The table below lists the Poisson's ratio, transverse speed of sound, longitudinal speed of sound and Young's modulus of 12 crystals that contain rhodium, all calculated with PET-MAD-S 1.6 in UPET 0.3.1.

| crystal | Poisson's ratio | transverse speed of sound (km/s) | longitudinal speed of sound (km/s) | Young's modulus (GPa) |
|---|---|---|---|---|
| Pt5Rh (P4/mmm) | 0.40 | 1.6 | 3.799 | 133 |
| LaRh2 (cubic Laves) | 0.35 | 2.1 | 4.355 | 118 |
| Th3AlGa2Rh3 (Amm2) | 0.34 | 1.9 | 3.928 | 105 |
| Li2AlRh (F-43m) | 0.30 | 2.9 | 5.445 | 100 |
| RhMo3 (Pm-3n) | 0.30 | 3.0 | 5.602 | 250 |
| AlGaRh2 (P-3m1) | 0.29 | 3.0 | 5.604 | 223 |
| Al5RhW2 (P4/mmm) | 0.29 | 3.1 | 5.670 | 206 |
| AlGaRh2 (R-3m) | 0.29 | 3.0 | 5.630 | 226 |
| AlGaRh2 (Heusler) | 0.29 | 3.1 | 5.638 | 228 |
| Rh7Sn (Fm-3m) | 0.29 | 3.1 | 5.586 | 293 |
| ZrV3Rh12 (Im-3m) | 0.26 | 3.5 | 6.065 | 333 |
| Al2RhRu (P4/mmm) | 0.25 | 3.8 | 6.645 | 297 |

Al2RhRu has the highest longitudinal speed of sound in the table, at 6.645 km/s, and Pt5Rh the lowest, at 3.799 km/s. Look down the table and a trend appears: crystals whose longitudinal speed of sound is higher usually have a Poisson's ratio that is lower. LaRh2 and Th3AlGa2Rh3 go against this trend. LaRh2 has the higher longitudinal speed of sound (4.355 km/s against 3.928 km/s), yet its Poisson's ratio is higher, at 0.35 against 0.34.